Calculations with Quantum ESPRESSO 7.5 at the PBEsol level supply the lattice parameters c of the 8 crystals of the WC type that contain molybdenum assembled in the table. Unlike the other entries, the mean atomic mass is taken from the formula rather than from the calculations.

```
crystal	c (Å)	mean atomic mass (u)
MoN	2.82	55
MoB	2.98	53
MoP	3.17	63
MoGe	3.58	84
MoSb	3.58	109
NiMo	4.24	77
RhMo	4.39	99
RuMo	4.40	99
```

The largest lattice parameter c in the set belongs to RuMo (4.40 Å), and the smallest to MoN (2.82 Å). The data suggest that the mean atomic mass is generally higher in crystals whose lattice parameter c is larger. One pair that goes against it is NiMo and MoSb. Although NiMo has the larger lattice parameter c, 4.24 Å compared with 3.58 Å, its mean atomic mass of 77 u is lower than the 109 u of MoSb.